The table below lists the mean nearest-neighbour distance and band gap of 10 single layers, all calculated with r2SCAN in VASP.

| crystal | mean nearest-neighbour distance (Å) | band gap (eV) |
|---|---|---|
| Ge3Bi3Sb2AsSe12 | 2.72 | 0.2 |
| AlN | 1.79 | 3.5 |
| SbAsI3Br3 | 2.60 | 3.0 |
| InSb3Te2Se4 | 2.84 | 0.8 |
| ZnCo3Br8 | 2.59 | 1.5 |
| TiPt2Te2Se4 | 2.55 | 0.5 |
| Mo3Te3SeS2 | 2.54 | 1.2 |
| HfTiS6 | 2.28 | 0.9 |
| Nb2CS2 | 2.34 | 0.0 |
| Ga6Te3Se2S | 2.49 | 1.6 |

- The band gap does not follow the mean nearest-neighbour distance in any evident way here.
- The mean nearest-neighbour distance ranges from 1.79 Å for AlN to 2.84 Å for InSb3Te2Se4.
- A similar mean nearest-neighbour distance does not guarantee a similar band gap. For SbAsI3Br3 the two values are 2.60 Å and 3.0 eV, and for ZnCo3Br8 they are 2.59 Å and 1.5 eV.